**Crystals with the hcp structure: density and lattice parameter c**

For a first look at crystals with the hcp structure, the table shows the density and lattice parameter c of 10 of them, as calculated with rev-vdW-DF2 in VASP.

| crystal | density (g/cm³) | c (Å) |
|---|---|---|
| Ag | 10.383 | 4.7465 |
| Pb | 11.160 | 5.8961 |
| Pt | 20.886 | 4.7458 |
| Rh | 12.346 | 4.3595 |
| Be | 1.886 | 3.5564 |
| Mg | 1.783 | 5.1629 |
| Sn | 7.217 | 5.6422 |
| Si | 3.196 | 4.6120 |
| Sb | 7.451 | 5.2842 |
| Pd | 11.785 | 4.6008 |

The density runs from 1.783 g/cm³ for Mg up to 20.886 g/cm³ for Pt. The density does not follow the lattice parameter c in any clear way for these crystals. A similar lattice parameter c does not mean a similar density: Si and Pd have 4.6120 Å and 4.6008 Å, but 3.196 g/cm³ and 11.785 g/cm³.